# Crystals of space group P4/mmm: phonon-limited resistivity at 300 K, mean nearest-neighbour distance, electron–phonon coupling constant and basal-plane product of resistivity and mean free path

The table lists the phonon-limited resistivity at 300 K, mean nearest-neighbour distance, electron–phonon coupling constant and basal-plane product of resistivity and mean free path of 12 crystals of space group P4/mmm, calculated with r2SCAN in the unnamed code.

```
crystal   resistivity from phonons at 300 K (μΩ cm)  mean nearest-neighbour distance (Å)  electron–phonon coupling λ  basal-plane product of resistivity and mean free path (×10⁻¹⁶ Ω m²)
Al3NiCu2                                          7                               2.5130                        0.26                                                                 12.3
Al2PtRu                                           3                               2.6063                        0.08                                                                 21.4
HfMoSi4                                          19                               2.6282                        0.40                                                                 12.6
In4NiCu                                           5                               2.6782                        0.27                                                                  9.6
TaAl2Cu                                           7                               2.7305                        0.16                                                                 16.8
WMo2                                              6                               2.7330                        0.37                                                                  7.3
NbMo2                                             5                               2.7568                        0.27                                                                  7.3
TiTa2Mo3                                         14                               2.7657                        0.76                                                                  5.3
CdPt                                              4                               2.8481                        0.16                                                                 12.7
InNiAu2                                          18                               2.8510                        0.45                                                                  9.1
Ta3In                                            28                               2.8681                        0.34                                                                 14.1
MgZr2Ti                                          48                               3.0143                        0.62                                                                 13.0
```

There is a tendency for the phonon-limited resistivity at 300 K to be higher in crystals whose electron–phonon coupling constant is larger. One exception is In4NiCu. Its electron–phonon coupling constant is larger than that of TaAl2Cu (0.27 against 0.16), but its phonon-limited resistivity at 300 K, 5 μΩ cm, is lower than that of TaAl2Cu, 7 μΩ cm. The same kind of exception occurs for TiTa2Mo3 and Ta3In. Although TiTa2Mo3 has the larger electron–phonon coupling constant of the two (0.76 against 0.34), its phonon-limited resistivity at 300 K is lower: 14 μΩ cm against 28 μΩ cm. The highest phonon-limited resistivity at 300 K in the table is that of MgZr2Ti, 48 μΩ cm, and the lowest is that of Al2PtRu, 3 μΩ cm.